**Band gap, formation energy and effective electron mass for a set of crystals that contain oxygen**

For 10 crystals that contain oxygen, we calculated the band gap, formation energy and effective electron mass with LDA, using CP2K 2026.2. The results are collected in the table. The mean atomic mass in the table is not a result of the calculations. It follows directly from the chemical formula.

| crystal | band gap (eV) | formation energy (eV/atom) | mean atomic mass (u) | electron mass (mₑ) |
|---|---|---|---|---|
| ScGa2InO6 (R3) | 2.8 | -2.453 | 39.52 | 0.31 |
| Mg3PbO4 (I4mm) | 2.4 | -2.019 | 43.01 | 0.76 |
| Si2SnCO8 (P-4m2) | 3.5 | -1.908 | 26.24 | 0.77 |
| Mg3ZnO4 (R-3m) | 3.2 | -2.526 | 25.29 | 0.33 |
| Na3SeO4F (I4/mcm) | 3.5 | -1.707 | 25.66 | 0.61 |
| La2AlGaO6 (C2/m) | 3.8 | -3.315 | 47.05 | 0.54 |
| CdSn3O4 (C2/m) | 0.7 | -1.176 | 66.57 | 0.50 |
| Ca2Mg2OF6 (Pmmn) | 4.5 | -3.693 | 23.52 | 0.50 |
| ZrTiPb2O6 (Amm2) | 2.1 | -2.650 | 64.95 | 0.28 |
| Zn2GaIn3O8 (Cm) | 0.8 | -1.792 | 48.07 | 0.16 |

As a tendency, a crystal with a larger band gap has a lower mean atomic mass. Not every pair fits. Take La2AlGaO6 (band gap 3.8 eV, mean atomic mass 47.05 u) and Mg3ZnO4 (band gap 3.2 eV, mean atomic mass 25.29 u): La2AlGaO6 has the larger band gap, yet its mean atomic mass is higher.